Maximum atomic spin moment and maximum gap near the Fermi level of point defects in crystals that contain germanium

This entry holds the maximum atomic spin moment and maximum gap near the Fermi level of 6 point defects in crystals that contain germanium, as calculated with r2SCAN+rVV10 in the unnamed code. All structures had first been relaxed using r2SCAN.

| crystal | crystal structure | defect | max. spin moment of an atom (μB) | max. gap near the Fermi level (eV) |
|---|---|---|---|---|
| ZnCu2GeS4 | I-42m | 5% Cl | 0.20 | 0.34 |
| Ge2SnN4 | P2_1/m | Sn vacancy, cell of 27 atoms | 0.65 | 0.50 |
| GeS2 | Fdd2 | Br-doped, cell of 36 atoms | 0.22 | 0.95 |
| Si2GeO6 | C2 | Cu interstitial, cell of 37 atoms | 0.26 | 1.62 |
| SiGe3O8 | C2 | Ge vacancy (site 2 of 2), cell of 23 atoms | 0.85 | 1.98 |
| GeBi2O5 | Cmc2_1 | Bi vacancy, cell of 31 atoms | 0.12 | 2.26 |

Of all entries, the Ge vacancy in SiGe3O8 shows the largest maximum atomic spin moment (0.85 μB) and the Bi vacancy in GeBi2O5 the smallest (0.12 μB). Knowing the maximum gap near the Fermi level of a crystal here says little about its maximum atomic spin moment.